Computed minimum direct gaps across crystals that contain gallium

The table lists the minimum direct gaps of 6 crystals that contain gallium, calculated with RPBE in Elk. The calculations used structures previously relaxed with PBEsol. The mean atomic mass in the table is taken from the chemical formula, not from the calculations.

| crystal | minimum direct gap (eV) | mean atomic mass (u) |
|---|---|---|
| AlGa2N3 (P3m1) | 2.39 | 34.7 |
| Al2GaAsP2 (I-4m2) | 1.79 | 43.4 |
| Ga3InP4 (P-43m) | 1.36 | 56.0 |
| AgGaS2 (I-42d) | 1.17 | 60.4 |
| AlGa2As3 (P3m1) | 0.89 | 65.2 |
| Al2GaSb2As (I-4m2) | 0.53 | 73.7 |

The ranking by mean atomic mass is exactly the ranking by minimum direct gap, inverted. Of the crystals listed, AlGa2N3 has the largest minimum direct gap (2.39 eV) and Al2GaSb2As the smallest minimum direct gap (0.53 eV). Crystals that contain arsenic, 3 in number, average a minimum direct gap of 1.07 eV. The rest average 1.64 eV.